The table below lists the effective hole mass, minimum direct gap and energy above the bulk of 8 sheets that contain platinum, all of which I calculated with PBE+D3(BJ) in VASP 6.6.1.

```
crystal             form  hole mass (mₑ)  minimum direct gap (eV)  energy above the bulk (J/m²)
TiPt2Se4S2  single layer             0.3                     0.68                         0.534
PtSnSe3S        2 layers             0.4                     1.04                         0.510
HfPtSe3S        4 layers             0.4                     0.87                         0.512
PtS2            2 layers             0.5                     1.23                         0.614
Pt2Sn2SeS7  single layer             0.6                     1.83                         0.366
Pt3SnS8     single layer             0.7                     1.70                         0.479
PtSn2Se5S       2 layers             1.2                     1.15                         0.380
PtO2        single layer             2.8                     2.14                         0.445
```

Of all the crystals in the table, PtS2 has the highest energy above the bulk (0.614 J/m²) and Pt2Sn2SeS7 the lowest (0.366 J/m²). Crystals with a larger effective hole mass mostly have a lower energy above the bulk, though this is a tendency and not a strict rule. For PtO2 and Pt2Sn2SeS7, the relation is reversed. The effective hole mass of PtO2 is larger (2.8 mₑ against 0.6 mₑ), but its energy above the bulk is higher (0.445 J/m² against 0.366 J/m²).